**Density of states near the Fermi level, density, formation energy and mean nearest-neighbour distance for a set of crystals that contain carbon**

The table below holds the density of states near the Fermi level, density, formation energy and mean nearest-neighbour distance for 8 crystals that contain carbon. All values are computed with PBE+D3 in CP2K 2026.2.

<table>
<tr><th>crystal</th><th>structure</th><th>DOS within 0.2 eV of the Fermi level (states/eV per atom)</th><th>density (g/cm³)</th><th>formation energy (eV/atom)</th><th>mean nearest-neighbour distance (Å)</th></tr>
<tr><td>Au4C3</td><td>R-3m</td><td>0.43</td><td>13.36</td><td>1.6061</td><td>2.11</td></tr>
<tr><td>Ge7C</td><td>Cm</td><td>0.07</td><td>5.25</td><td>0.2977</td><td>2.25</td></tr>
<tr><td>La6ZnPbC2</td><td>P4/mmm</td><td>0.85</td><td>6.68</td><td>-0.2195</td><td>2.81</td></tr>
<tr><td>SiC</td><td>Pmma</td><td>0.20</td><td>3.14</td><td>0.5143</td><td>1.76</td></tr>
<tr><td>Si2Ge3Sn2C</td><td>Pm</td><td>0.04</td><td>4.94</td><td>0.2699</td><td>2.24</td></tr>
<tr><td>La6ZnSiC2</td><td>P4/mmm</td><td>0.94</td><td>5.81</td><td>-0.1103</td><td>2.78</td></tr>
<tr><td>BaC2</td><td>P6/mmm</td><td>0.24</td><td>7.13</td><td>1.2439</td><td>2.15</td></tr>
<tr><td>GeSn2C</td><td>R3m</td><td>0.34</td><td>6.52</td><td>0.3771</td><td>2.27</td></tr>
</table>

As a rule, the formation energy is lower where the mean nearest-neighbour distance is larger, though not in every case. Compare GeSn2C with Si2Ge3Sn2C. With 2.27 Å against 2.24 Å, GeSn2C has a larger mean nearest-neighbour distance, yet its formation energy of 0.3771 eV/atom is higher than the 0.2699 eV/atom of Si2Ge3Sn2C. Of all the crystals here, Au4C3 has the highest formation energy (1.6061 eV/atom) and La6ZnPbC2 the lowest formation energy (-0.2195 eV/atom). Calculations of this kind do not show whether all of these crystals can be made, and some of them exist only on paper.